Crystals of space group R-3m that contain oxygen: band gap and elastic constant C33

We calculated the band gap and elastic constant C33 of 6 crystals of space group R-3m that contain oxygen with r2SCAN+rVV10, using the unnamed code, and collected the results in the table below.

```
crystal  band gap (eV)  C33 (GPa)
Mg3ZnO4            4.1        362
BaHgO2             2.9        147
AgAu3O2            1.1        109
Cu3AgO2            0.9        113
InAgO2             0.7        336
BaPbO2             0.0        169
```

For the elastic constant C33, the range runs from 109 GPa for AgAu3O2 up to 362 GPa for Mg3ZnO4. For this set of crystals, knowing the band gap tells us little about the elastic constant C33.